The density of states near the Fermi level, volume per atom and formation energy of 6 crystals of the CsCl type that contain platinum appear in the table that follows. They come from calculations with PBE, carried out in CP2K. PBE usually gives volumes slightly larger than measured, and so densities slightly too low.

\begin{tabular}{lrrr}
\hline
crystal & DOS within 0.2 eV of the Fermi level (states/eV per atom) & volume per atom (Å³) & formation energy (eV/atom) \\
\hline
CoPt & 1.52 & 13.8 & 0.06 \\
CuPt & 1.10 & 13.9 & -0.08 \\
FePt & 1.28 & 14.4 & -0.11 \\
ZnPt & 0.49 & 14.6 & -0.50 \\
AlPt & 0.34 & 14.7 & -0.94 \\
MgPt & 0.50 & 16.1 & -0.74 \\
\hline
\end{tabular}

The volume per atom and the formation energy broadly move in opposite directions: the crystals with a larger volume per atom are, for the most part, those with a lower formation energy. Compare MgPt with AlPt. The volume per atom of MgPt is larger (16.1 Å³ against 14.7 Å³), while its formation energy is higher (−0.74 eV/atom against −0.94 eV/atom). No crystal in the table exceeds the volume per atom of MgPt, which is 16.1 Å³, and none falls below that of CoPt, which is 13.8 Å³.